## Densities of states near the Fermi level computed for crystals of space group Pm

What follows are calculated densities of states near the Fermi level for 9 crystals of space group Pm. I did the calculations in CP2K at the PBE level. The atomic positions and cells were taken from a prior PBEsol relaxation. The mean atomic mass is not something I calculated. It follows directly from the formula. These results don't show which of the crystals can be made. Some of them exist only on paper.

```
crystal,mean atomic mass (u),DOS within 0.2 eV of the Fermi level (states/eV per atom)
HfTaSiGe,115,0.50
Zr2Hf2Si3Ge,87,0.26
Ni3PtGe4,83,0.33
Ti3TaSi3Ge,60,0.59
Ti3PtSi4,56,0.62
Ti3NbSi3Ge,49,0.58
Ni3RuSi4,49,0.22
Ti3VSi3Ge,44,0.63
Si3SnC4,31,0.20
```

As far as I can tell, knowing the density of states near the Fermi level of a crystal in this set tells you little about its mean atomic mass. When only one element is replaced by the next one down its group, the density of states near the Fermi level goes up and down: Ti3VSi3Ge 0.63 states/eV per atom, Ti3NbSi3Ge 0.58 states/eV per atom, Ti3TaSi3Ge 0.59 states/eV per atom.